Crystals that contain antimony: computed density, mean nearest-neighbour distance and formation energy

Using the unnamed code at the PBE level, we obtain the density, mean nearest-neighbour distance and formation energy of 8 crystals that contain antimony, listed in the table. We take the mean atomic mass directly from the formula, not from the calculations.

\begin{tabular}{lrrrrr}
\hline
crystal & structure & density (g/cm³) & mean nearest-neighbour distance (Å) & mean atomic mass (u) & formation energy (eV/atom) \\
\hline
B2SbN & P3m1 & 5.4 & 1.79 & 39.35 & 0.81 \\
Ba2ScSbO6 & Fm-3m & 6.3 & 2.21 & 53.74 & -2.65 \\
AlBSb2 & P-4m2 & 4.9 & 2.44 & 70.33 & 0.28 \\
Fe3NiSb7As & Pm & 8.0 & 2.52 & 96.12 & -0.08 \\
InFeCo4NiSb & R-3m & 9.2 & 2.54 & 73.36 & 0.08 \\
Al2Ga2Sb3As & Fmm2 & 4.6 & 2.58 & 79.20 & -0.22 \\
AlGa2InSb3As & Cm & 5.0 & 2.63 & 90.18 & -0.16 \\
YCd4SbS4 & P4/mmm & 5.2 & 2.74 & 78.85 & -0.64 \\
\hline
\end{tabular}

The mean nearest-neighbour distance spans from 1.79 Å for B2SbN to 2.74 Å for YCd4SbS4. In most cases a higher mean atomic mass comes with a larger mean nearest-neighbour distance. A case that does not fit is the comparison of Fe3NiSb7As (mean atomic mass 96.12 u, mean nearest-neighbour distance 2.52 Å) with YCd4SbS4 (mean atomic mass 78.85 u, mean nearest-neighbour distance 2.74 Å), where the higher mean atomic mass is accompanied by a smaller mean nearest-neighbour distance.